For 10 crystals of space group Immm that contain iridium, the table reports the formation energy, mean nearest-neighbour distance and density. These are calculated values: MACE 0.3.16 was used with MACE-MPA-0 throughout. Please keep in mind that the mean atomic mass follows from the formula alone and did not come out of the calculations.

```
crystal    formation energy (eV/atom)  mean nearest-neighbour distance (Å)  density (g/cm³)  mean atomic mass (u)
Pt2Ir                           0.076                                 2.74            21.31                194.13
Au3Ir2                          0.437                                 2.72            19.76                195.07
Pd3Ir2                          0.152                                 2.70            15.79                140.74
Rh2Ir                          −0.016                                 2.69            15.52                132.68
IrRu2                           0.021                                 2.71            15.36                131.45
Ir3RuO8                        −1.001                                 1.98            10.09                 67.14
Pt2RhIrO8                      −0.777                                 2.00            10.08                 67.77
IrRu3O8                        −1.116                                 1.98             7.85                 51.95
NiIr2Si6                       −0.466                                 2.39             7.57                 67.96
Co2IrSi6                       −0.482                                 2.34             6.41                 53.18
```

As a general tendency, the mean nearest-neighbour distance is larger where the formation energy is higher. Compare Au3Ir2 with Pt2Ir. Although Au3Ir2 has the higher formation energy (0.437 eV/atom, against 0.076 eV/atom for Pt2Ir), its mean nearest-neighbour distance of 2.72 Å is smaller than the 2.74 Å of Pt2Ir.